# Crystals that contain oxygen: density of states near the Fermi level and density

For 11 crystals that contain oxygen, this entry gives density of states near the Fermi level and density as obtained from r2SCAN calculations in the unnamed plane-wave code.

| crystal | DOS within 0.2 eV of the Fermi level (states/eV per atom) | density (g/cm³) |
|---|---|---|
| Hf4C3O (R-3m) | 0.276 | 12.8 |
| Hf2Ge2TeO (P4mm) | 0.128 | 9.8 |
| NbPbO3 (cubic perovskite) | 0.389 | 8.6 |
| HfTiNbO6 (Imm2) | 0.533 | 7.6 |
| MgCuPb2O4 (P4/mmm) | 0.140 | 7.3 |
| Ba2TiNbO6 (P4/mmm) | 0.211 | 6.4 |
| NbO2 (I4_1/amd) | 0.240 | 5.9 |
| ZnCuO2 (P-4m2) | 0.381 | 5.8 |
| SbPO4 (Cmmm) | 0.052 | 5.6 |
| NbSiO4 (Cmmm) | 0.189 | 5.3 |
| Ca3GaO (Pm-3m) | 0.659 | 3.1 |

Of the crystals listed, Ca3GaO has the highest density of states near the Fermi level, 0.659 states/eV per atom, and SbPO4 the lowest, 0.052 states/eV per atom. No clear relation between density and density of states near the Fermi level appears in this table.